# Calculated values of maximum zone-centre phonon frequencies without LO shift for a set of crystals that contain lithium

We ran WC calculations in GPAW for 11 crystals that contain lithium, and the table shows the resulting maximum zone-centre phonon frequencies without LO shift. The mean atomic mass column needs no calculation of its own, since the formula fixes it.

```
crystal            max. phonon at Γ, no LO shift (cm⁻¹)  mean atomic mass (u)
LiAg2Sb (Heusler)                                253.54                 86.11
LiInAg2 (Heusler)                                309.76                 84.38
LiMg (CsCl type)                                 320.29                 15.62
LiInSe2 (P-4m2)                                  355.74                 69.93
LiSc2Rh (Heusler)                                399.24                 49.94
LiAl2Cu (Heusler)                                426.83                 31.11
LiAl2Pt (Heusler)                                428.90                 64.00
LiAl2Pd (Heusler)                                432.01                 41.83
SrLiGaP2 (I-4m2)                                 438.46                 45.25
LiAl2Ni (Heusler)                                483.73                 29.90
LiH (rock salt)                                  620.31                  3.97
```

At the upper end of the maximum zone-centre phonon frequency without LO shift range is LiH, with 620.31 cm⁻¹. At the lower end is LiAg2Sb, with 253.54 cm⁻¹. There is a general trend in the table for the mean atomic mass to be lower where the maximum zone-centre phonon frequency without LO shift is higher.

One exception is LiAl2Pt. Its maximum zone-centre phonon frequency without LO shift is higher than that of LiMg (428.90 cm⁻¹ against 320.29 cm⁻¹), yet its mean atomic mass is higher (64.00 u against 15.62 u). With a maximum zone-centre phonon frequency without LO shift of 426.83 cm⁻¹ for LiAl2Cu and 428.90 cm⁻¹ for LiAl2Pt, the two are almost equal in maximum zone-centre phonon frequency without LO shift. Their mean atomic mass values, 31.11 u and 64.00 u, are not. The maximum zone-centre phonon frequency without LO shift decreases step by step through LiAl2Ni 483.73 cm⁻¹, LiAl2Pd 432.01 cm⁻¹, LiAl2Pt 428.90 cm⁻¹, a series in which only one element changes, down a single group.